Defect formation energy and outward shift of the neighbours of sulfur vacancies in crystals that contain sulfur

So we have 12 sulfur vacancies in crystals that contain sulfur. For each, the table shows the defect formation energy and outward shift of the neighbours, calculated with PBE+D3(BJ). The code was GPAW.

```
crystal    crystal structure                                      defect  defect formation energy (eV)  mean outward shift of neighbours (Å)
ZrSeS                  P-6m2                 S vacancy, cell of 23 atoms                           2.0                                  0.27
NbS2                P6_3/mmc                 S vacancy, cell of 23 atoms                           2.7                                  0.15
Nb2SeS3                 P3m1   S vacancy (site 2 of 3), cell of 23 atoms                           2.9                                  0.17
WMoS4                  P-6m2  S vacancy (next to 3 Mo), cell of 23 atoms                           3.3                                 -0.03
Mo2SeS3                 P3m1   S vacancy (site 2 of 3), cell of 23 atoms                           3.4                                 -0.03
WMo3Se5S3               P3m1   S vacancy (site 3 of 3), cell of 35 atoms                           3.5                                  0.01
W3MoS8                  Pmm2   S vacancy (site 1 of 4), cell of 23 atoms                           3.5                                 -0.04
MoSeS                  P-6m2                 S vacancy, cell of 23 atoms                           3.5                                 -0.02
NbW3S8                 P-6m2   S vacancy (site 3 of 4), cell of 35 atoms                           3.6                                 -0.02
ZrSnS4                 P-3m1  S vacancy (next to 3 Zr), cell of 23 atoms                           3.9                                  0.07
Hf3Se5S                 P3m1                 S vacancy, cell of 35 atoms                           4.4                                  0.07
HfTeS                   P3m1                 S vacancy, cell of 26 atoms                           4.5                                  0.29
```

Sort by the outward shift of the neighbours and look at the defect formation energy. It jumps around. No clear relation. There are 5 crystals here that contain molybdenum. On average their outward shift of the neighbours is -0.02 Å, against 0.14 Å for the remaining ones.